## Results for crystals that contain nickel: densities

The table lists densities for 12 crystals that contain nickel, calculated with EAM in LAMMPS. The mean atomic mass depends only on the formula of a crystal and is therefore not part of the calculated results.

| crystal | mean atomic mass (u) | density (g/cm³) |
|---|---|---|
| Ta8Ni3Pt (Ibam) | 151.6 | 15.73 |
| CoNi2PdPt (Pc) | 95.6 | 12.64 |
| NiCu4Ag2Pt (P4/mmm) | 90.5 | 11.06 |
| FeCo2Ni4Pt (P-4m2) | 75.4 | 11.10 |
| CoNi2Pd (P-6m2) | 70.7 | 9.66 |
| Ni2Cu3 (R-3m) | 61.6 | 8.94 |
| Co3Ni4Cu (P2/m) | 59.4 | 8.89 |
| FeCo2Ni (C2/m) | 58.1 | 8.65 |
| AlNi (P3m1) | 42.8 | 5.67 |
| Al3Ni (C2/m) | 34.9 | 4.18 |
| Al5Ni (Cmmm) | 32.3 | 3.67 |
| Al7Ni (C2/m) | 30.9 | 3.38 |

- Crystals with a higher mean atomic mass tend to have a higher density as well, though not in every case.
- The comparison of NiCu4Ag2Pt with FeCo2Ni4Pt runs against the tendency: the mean atomic mass of NiCu4Ag2Pt is higher (90.5 u against 75.4 u), whereas its density is lower (11.06 g/cm³ against 11.10 g/cm³).
- To obtain the density in g/cm³, the mean atomic mass in u is divided by the volume per atom in Å³, and the result is multiplied by 1.6605.
- The mean density is 4.22 g/cm³ for the 4 crystals that contain aluminium and 10.83 g/cm³ for all other entries.